**The effective hole mass, formation energy and band gap of crystals of space group C2**

I used VASP with PBEsol to calculate the effective hole mass, formation energy and band gap for 10 crystals of space group C2. The table gives the values I obtained.

| crystal | hole mass (mₑ) | formation energy (eV/atom) | band gap (eV) |
|---|---|---|---|
| La3Y3Ta2O14 | 2.1 | -3.49 | 3.57 |
| K2TaNbO6 | 1.6 | -2.60 | 3.79 |
| Li4YVO6 | 1.7 | -2.53 | 1.88 |
| TiSnO4 | 1.3 | -2.19 | 2.29 |
| CdSi2PbO7 | 1.6 | -2.02 | 1.27 |
| ZrSnSe2S2 | 0.8 | -0.65 | 0.93 |
| AlAgSiTe2Se2 | 0.3 | -0.33 | 1.44 |
| LiZnPTe2Se2 | 0.6 | -0.33 | 0.83 |
| Al2Ga4SbAs4P | 0.1 | -0.32 | 0.57 |
| Si5Ge6Sn | 0.1 | 0.03 | 0.41 |

There is a rough trend in the table. The crystals with a higher formation energy usually have a smaller effective hole mass. I noticed at least one case that does not fit. With -2.53 eV/atom, the formation energy of Li4YVO6 is higher than the -2.60 eV/atom of K2TaNbO6, but the effective hole mass of Li4YVO6 is larger, at 1.7 mₑ against 1.6 mₑ. At the top of the range for formation energy is Si5Ge6Sn with 0.03 eV/atom, and at the bottom is La3Y3Ta2O14 with -3.49 eV/atom.